**Crystals of two elements: volume per atom and density**

The table lists the volume per atom and density of 7 crystals of two elements, as calculated with r2SCAN+D3(BJ) in VASP. The mean atomic mass column is obtained from the formula alone, not from the calculations.

```
crystal,volume per atom (Å³),mean atomic mass (u),density (g/cm³)
SnSe (Pnma),27.25,99,6.02
SbAs (R3m),25.58,98,6.38
NbRu (P4/mmm),15.59,97,10.33
MgI2 (CdI2 type),34.29,93,4.49
TaCo3 (Cu3Au type),11.71,89,12.68
Y2Ge3 (P-6m2),23.15,79,5.68
NdN (rock salt),16.51,79,7.96
```

In general, the volume per atom is smaller where the density is higher. An exception is found for SnSe and Y2Ge3: the density of SnSe is higher (6.02 g/cm³ against 5.68 g/cm³), yet its volume per atom is larger (27.25 Å³ against 23.15 Å³). For SnSe and Y2Ge3, the ordering in density is set by the atomic masses. The atoms of SnSe are heavier on average (99 u against 79 u), and this outweighs its larger volume per atom, since density is the ratio of the two. The largest volume per atom in the table is found for MgI2 (34.29 Å³), the smallest for TaCo3 (11.71 Å³).